This table holds the elastic constant C12, lattice parameter a and elastic constant C11 of 9 crystals with the Heusler structure, calculated with SevenNet-l3i5 in SevenNet.

| crystal | C12 (GPa) | a (Å) | C11 (GPa) |
|---|---|---|---|
| TiAlRu2 | 137.55 | 6.096 | 267.82 |
| AlNiRu2 | 222.22 | 5.921 | 269.71 |
| ScTaFe2 | 134.59 | 6.154 | 253.90 |
| FeRu2Pb | 136.82 | 6.284 | 179.96 |
| CuAg2Sn | 100.11 | 6.623 | 80.02 |
| NaLi2Sb | 22.44 | 6.842 | 41.21 |
| Ni2ReSi | 288.49 | 5.812 | 197.93 |
| MgNi2Sn | 112.11 | 6.159 | 123.31 |
| CoCu2Ru | 208.26 | 5.857 | 195.29 |

The lattice parameter a ranges from 5.812 Å for Ni2ReSi to 6.842 Å for NaLi2Sb. As a rule in this table, a larger lattice parameter a goes together with a lower elastic constant C12. I note AlNiRu2 against CoCu2Ru as an exception: the lattice parameter a is 5.921 Å vs. 5.857 Å, so the lattice parameter a of AlNiRu2 is larger, while its elastic constant C12, 222.22 GPa, is higher than the 208.26 GPa I get for CoCu2Ru. I split the table: the 3 crystals that contain nickel average 5.964 Å in lattice parameter a, the remaining ones 6.309 Å.